## Crystals that contain lutetium: minimum direct gap, maximum zone-centre phonon frequency without LO shift and mean nearest-neighbour distance

Listed below are the minimum direct gap, maximum zone-centre phonon frequency without LO shift and mean nearest-neighbour distance of 12 crystals that contain lutetium. All values were obtained from calculations with PBE in the unnamed plane-wave code.

| crystal | minimum direct gap (eV) | max. phonon at Γ, no LO shift (cm⁻¹) | mean nearest-neighbour distance (Å) |
|---|---|---|---|
| LuB3O6 (C2) | 5.3 | 1473 | 1.460 |
| LaLuAl2O6 (P-3m1) | 3.6 | 848 | 1.956 |
| LuYTa2O8 (C2) | 4.3 | 793 | 1.969 |
| Lu2ScAlO6 (P-6m2) | 2.9 | 785 | 2.017 |
| Lu4Ti3O12 (R-3) | 2.7 | 741 | 2.007 |
| BaLiLuTeO6 (F-43m) | 2.9 | 722 | 2.119 |
| CsLuTi2O6 (Amm2) | 3.3 | 699 | 1.989 |
| LuAlO3 (R32) | 4.2 | 674 | 2.012 |
| LuAl2GaO6 (R3) | 4.1 | 672 | 1.943 |
| LuSc2AlO6 (R3) | 4.5 | 632 | 2.008 |
| LuYO3 (R-3c) | 3.1 | 626 | 2.173 |
| RbLuSO (R3m) | 2.1 | 363 | 2.615 |

The minimum direct gap ranges from 2.1 eV for RbLuSO to 5.3 eV for LuB3O6. As a rule, the crystals with the larger mean nearest-neighbour distance are those with the smaller minimum direct gap. An exception is found in LuSc2AlO6 and LaLuAl2O6: LuSc2AlO6 has the larger mean nearest-neighbour distance of the two (2.008 Å against 1.956 Å), yet its minimum direct gap is larger than that of LaLuAl2O6 (4.5 eV against 3.6 eV).